**Density, band gap and volume per atom of crystals that contain sodium**

The table below lists density, band gap and volume per atom for 16 crystals that contain sodium, all calculated with PBEsol in GPAW.

\begin{tabular}{lrrrr}
\hline
crystal & structure & density (g/cm³) & band gap (eV) & volume per atom (Å³) \\
\hline
Na4Sb3Br3 & Cm & 3.497 & 0.00 & 33.1 \\
Na6CdSn2 & C2/m & 3.163 & 0.00 & 28.4 \\
NaLiMn3Te4 & Cm & 4.750 & 0.00 & 27.4 \\
Na2AlAuCl6 & P4/mmm & 3.176 & 0.00 & 25.2 \\
NaAgBr2 & P4/mmm & 5.025 & 0.79 & 24.0 \\
NaSc2AgTe2Se2 & P4/mmm & 5.699 & 0.00 & 23.1 \\
NaAu & CsCl type & 9.056 & 0.00 & 20.2 \\
NaMgHCl2 & P2/m & 2.212 & 4.05 & 17.9 \\
KNaF2 & R-3m & 2.707 & 6.08 & 15.3 \\
Na3PN2O6 & Imm2 & 2.182 & 2.33 & 14.2 \\
CsNaTa2O6 & P4/mmm & 7.827 & 2.02 & 13.0 \\
Na4VSiF12 & R-3m & 2.974 & 0.00 & 12.4 \\
NaGaH4 & P4\_2/nmc & 2.189 & 3.56 & 12.2 \\
Na4InBH8Cl2O8 & P-4m2 & 2.525 & 3.52 & 11.6 \\
Na2MgGeO4 & Pmm2 & 4.117 & 0.33 & 10.4 \\
NaBH4 & Cmcm & 1.093 & 6.38 & 9.6 \\
\hline
\end{tabular}

There is a general tendency for a larger band gap to come with a lower density. Compare CsNaTa2O6 with Na6CdSn2: band gap is 2.02 eV and 0.00 eV, density is 7.827 g/cm³ and 3.163 g/cm³. So CsNaTa2O6 has the larger band gap but the higher density. Of all crystals in the table, NaAu has the highest density (9.056 g/cm³) and NaBH4 the lowest density (1.093 g/cm³).